A table of shear modulus, mean nearest-neighbour distance and bulk modulus for crystals that contain carbon

The table lists the shear modulus, mean nearest-neighbour distance and bulk modulus of 10 crystals that contain carbon, calculated with SevenNet-l3i5 in SevenNet.

```
crystal	shear modulus (GPa)	mean nearest-neighbour distance (Å)	bulk modulus (GPa)
SiSnC2 (P6_3mc)	90.7	1.970	154
MgTaInC (P-6m2)	33.4	2.428	97
SrMgC2O6 (Pmc2_1)	23.4	1.498	62
Ca2SiCO6 (R32)	29.4	1.621	66
Ta3NbC4 (P2/c)	158.6	2.233	317
TiVCN (P4/mmm)	149.4	2.090	296
ScTaInC (P3m1)	60.0	2.442	126
Ru4GeC3 (R3m)	20.5	1.994	144
SiSn5C6 (P31m)	76.4	2.065	121
Ge4Sn5C (R3m)	17.8	2.517	60
```

The bulk modulus of Ta3NbC4, 317 GPa, is the highest value in the table, and that of Ge4Sn5C, 60 GPa, is the lowest. The shear modulus and the bulk modulus tend to rise together: a higher shear modulus usually goes with a higher bulk modulus. An exception is MgTaInC, whose shear modulus of 33.4 GPa is higher than that of Ru4GeC3 (20.5 GPa), while its bulk modulus, 97 GPa, is lower than that of Ru4GeC3, 144 GPa.